## Mean nearest-neighbour distance and surface energy for a set of films that contain gallium

For 10 films that contain gallium, the mean nearest-neighbour distance and surface energy were calculated with PBEsol, using GPAW, and are given below.

| crystal | crystal structure | film | mean nearest-neighbour distance (Å) | surface energy (J/m²) |
|---|---|---|---|---|
| Ga2AsCl(100) | Pmn2_1 | 8.0 Å | 2.406 | 0.21 |
| GaIn2Sb3(11-20) | P3m1 | 4.5 Å | 2.696 | 0.39 |
| Ga5InAs6(010) | Cm | 12.2 Å | 2.465 | 0.67 |
| AlGa2As3(010) | Imm2 | 18.1 Å | 2.452 | 0.67 |
| Li3GaIn(11-20) | R3m | 4.5 Å | 2.713 | 0.70 |
| GaCoAgSb(100) | Pmn2_1 | 4.7 Å | 2.459 | 1.13 |
| LuGa3(111) | Cu3Au type | 7.2 Å | 2.857 | 1.18 |
| ZrGa2(010) | Cmmm | 12.8 Å | 2.774 | 1.38 |
| TiMnGa2(110) | Pmmm | 4.4 Å | 2.636 | 1.54 |
| Be2GaCo4Ge(11-20) | R-3m | 9.6 Å | 2.316 | 2.40 |

The mean nearest-neighbour distance ranged from 2.316 Å for Be2GaCo4Ge(11-20) to 2.857 Å for LuGa3(111). No clear relation between the surface energy and the mean nearest-neighbour distance was seen in this table.